# Calculated longitudinal speed of sound and formation energy of crystals that contain molybdenum

We consider 7 crystals that contain molybdenum. Their longitudinal speed of sound and formation energy were calculated at the r2SCAN level with VASP 6.6.1 and are listed in the table.

```
crystal,longitudinal speed of sound (km/s),formation energy (eV/atom)
Ba2TiMoO6 (Fm-3m),7.07,-3.054
MoSi2 (I4/mmm),8.74,-0.463
Mo3P2C (R32),7.69,-0.354
MoB2 (P6/mmm),8.52,-0.267
VMo (CsCl type),6.18,-0.134
VNi4Mo (Pmmm),6.36,-0.132
TaMo (Cmmm),4.99,-0.100
```

The highest formation energy in the table belongs to TaMo (-0.100 eV/atom), and the lowest to Ba2TiMoO6 (-3.054 eV/atom). A higher formation energy is mostly accompanied by a lower longitudinal speed of sound in this set, though not in every case. MoB2 runs against this trend. Its formation energy is higher than that of Ba2TiMoO6 (-0.267 eV/atom against -3.054 eV/atom), yet its longitudinal speed of sound is higher (8.52 km/s against 7.07 km/s).